Properties of crystals of space group R3: density, volume per atom and lattice parameter c

Listed here are 6 crystals of space group R3 together with their density, volume per atom and lattice parameter c. All values were obtained from PBEsol+U calculations carried out in SIESTA.

| crystal | density (g/cm³) | volume per atom (Å³) | c (Å) |
|---|---|---|---|
| NiPbBi2O6 | 9.4 | 13.85 | 14.29 |
| ScFeBi2O6 | 7.9 | 12.97 | 14.04 |
| HfNiBi2O6 | 9.5 | 13.10 | 14.07 |
| Ca2TiSnO6 | 4.4 | 12.88 | 15.04 |
| Ti2MnNiO6 | 4.8 | 10.50 | 13.74 |
| NiSnBi2O6 | 8.8 | 13.12 | 14.00 |

Across the table, the volume per atom is usually larger where the density is higher. Against this tendency, the volume per atom of HfNiBi2O6 is smaller than that of NiPbBi2O6, 13.10 Å³ as opposed to 13.85 Å³, even though HfNiBi2O6 has the higher density of the two (9.5 g/cm³ as opposed to 9.4 g/cm³). Mean atomic mass divided by volume per atom gives the density. When the mass is in u and the volume in Å³, a factor of 1.6605 converts this to g/cm³. Values of the density extend from 9.5 g/cm³ in the case of HfNiBi2O6 to 4.4 g/cm³ in the case of Ca2TiSnO6.